## Calculated elastic constant C13 and lattice parameter a for crystals of space group I-4 that contain selenium

For this table I ran UPET 0.3.1 with PET-OMAD-S on 16 crystals of space group I-4 that contain selenium and took their elastic constant C13 and lattice parameter a from the output.

| crystal | C13 (GPa) | a (Å) |
|---|---|---|
| ZnHgSiSe4 | 25.5 | 5.4320 |
| TiZnCdSe4 | 21.2 | 5.5439 |
| BPSe4 | 26.8 | 5.6220 |
| HfZnCu2Se4 | 61.0 | 5.6231 |
| AlAgSiSe4 | 31.0 | 5.6597 |
| MoSnSe4 | 12.3 | 5.7426 |
| GaAg2BSe4 | 57.5 | 5.7692 |
| HfHg2Se4 | 18.5 | 5.7783 |
| ZnHgSnSe4 | 24.9 | 5.7870 |
| CuAgHgSiSe4 | 52.0 | 5.7991 |
| Li2AlGaSe4 | 32.8 | 5.8343 |
| In2CdSe4 | 23.1 | 5.8559 |
| HfSnSe4 | 13.3 | 5.8802 |
| AlGaAg2Se4 | 50.2 | 5.9131 |
| LiIn2AgSe4 | 34.8 | 6.0147 |
| CaMgW2Se8 | 30.5 | 6.2228 |

As far as I can tell, knowing the elastic constant C13 of a crystal in this set tells you little about its lattice parameter a. For the 4 crystals that contain zinc I get a mean lattice parameter a of 5.5965 Å, against 5.8410 Å for all the others.

Calculations of this kind do not tell us whether all of these crystals can actually be made, and some of them exist only on paper.